All values in this table were calculated with PBE, using Quantum ESPRESSO. It covers the mean nearest-neighbour distance, ionisation energy and electron affinity of 13 films that contain bismuth.

| crystal | crystal structure | film | mean nearest-neighbour distance (Å) | ionisation energy (eV) | electron affinity (eV) |
|---|---|---|---|---|---|
| CsRb2Bi(0001) | – | 12 Å, Cs at the surface | 3.871 | 1.947 | 1.845 |
| Rb3Bi(0001) | – | 12 Å, Rb at the surface | 3.837 | 2.190 | 2.119 |
| Rb2KBi(0001) | – | 12 Å, K at the surface | 3.796 | 2.418 | 2.301 |
| Ba3SrBi2(100) | Immm | 5.3 Å | 3.491 | 2.126 | 1.944 |
| InBi(110) | zinc blende | 9.7 Å | 2.953 | 4.153 | 3.985 |
| NaLi2Bi(0001) | – | 8 Å, Na at the surface | 2.864 | 1.942 | 1.839 |
| AlInBi2(11-20) | R-3m | 4.3 Å | 2.831 | 4.313 | 4.146 |
| In2BiAs(110) | – | 10 Å, As at the surface | 2.777 | 4.574 | 4.412 |
| Li3Bi(0001) | – | 8 Å, Li at the surface | 2.728 | 3.080 | 2.150 |
| GeBi2Te2S2(10-11) | R-3m | 10.6 Å | 2.713 | 4.678 | 4.648 |
| Ga2BiP(11-20) | R3m | 6.3 Å | 2.485 | 4.579 | 4.546 |
| Bi2TeO2(101) | I4/mmm | 7.7 Å | 2.377 | 4.165 | 3.240 |
| TaSi2BiO8(100) | I-4m2 | 3.4 Å | 1.722 | 6.557 | 4.807 |

- TaSi2BiO8(100) came out with the largest electron affinity, 4.807 eV. At the other end, NaLi2Bi(0001) gave 1.839 eV.
- Crystals with a larger electron affinity generally had a higher ionisation energy as well.
- Rb2KBi(0001) and Li3Bi(0001) went against this trend. Rb2KBi(0001) had the larger electron affinity of the two (2.301 eV against 2.150 eV), yet its ionisation energy was lower: 2.418 eV against 3.080 eV.
- The mean electron affinity was 2.088 eV among the 3 crystals that contain rubidium and 3.572 eV among the rest.